Calculated values of maximum shift of a host atom, outward shift of the neighbours and defect formation energy are given below for 13 point defects in crystals that contain gallium. All calculations were performed with PET-OMAD-S in UPET 0.3.1.

| crystal | crystal structure | defect | max. shift of a host atom (Å) | mean outward shift of neighbours (Å) | defect formation energy (eV) |
|---|---|---|---|---|---|
| Sc3Ga2InN6 | Cm | In-on-Sc antisite (site 2 of 3), cell of 24 atoms | 0.07 | 0.05 | 4.749 |
| AlGa4As5 | Cm | Ga vacancy (site 3 of 4), cell of 29 atoms | 0.31 | −0.29 | 3.195 |
| ZrZn2Ga | P4/mmm | Zn-on-Zr antisite, cell of 32 atoms | 0.07 | −0.05 | 2.768 |
| Ga3InSb4 | P-43m | Sb vacancy, cell of 31 atoms | 1.17 | −0.30 | 2.306 |
| GaIn2As3 | Imm2 | As-on-Ga antisite, −1% biaxial strain in the (001) plane, cell of 30 atoms | 0.21 | 0.08 | 1.678 |
| GaSb | wurtzite | Ga-on-Sb antisite, cell of 36 atoms | 0.20 | −0.19 | 1.433 |
| Ga4Sb3As | P-43m | Sb-on-Ga antisite, cell of 32 atoms | 0.22 | 0.20 | 1.345 |
| SrAl2Ga2 | Imm2 | Ga vacancy (5-fold site), cell of 24 atoms | 0.32 | −0.25 | 1.132 |
| Li2GaRh | F-43m | Li vacancy (next to 4 Ga and 4 Li), cell of 31 atoms | 0.19 | −0.13 | 1.061 |
| K2Ga3 | I4/mmm | Ga vacancy (4-fold site), cell of 29 atoms | 0.24 | −0.12 | 0.677 |
| LaGa3Cu | I4mm | Ga-on-Cu antisite, cell of 25 atoms | 0.12 | 0.11 | 0.119 |
| Al2Ga4As3P3 | Pm | Al-on-Ga antisite (next to 2 As and 2 P), cell of 24 atoms | 0.01 | 0.00 | −0.282 |
| Ga3SbAsP | Imm2 | P-on-Sb antisite, cell of 30 atoms | 0.21 | −0.20 | −0.610 |

The defect formation energy ranges from −0.610 eV for the P-on-Sb antisite in Ga3SbAsP to 4.749 eV for the In-on-Sc antisite in Sc3Ga2InN6. No consistent tendency links the maximum shift of a host atom to the defect formation energy among the listed crystals. A mean defect formation energy of 2.911 eV is found for the 3 crystals that contain indium. For the others, the mean is 1.084 eV. The defects are neutral, and their energies are given for atoms exchanged with the pure elements.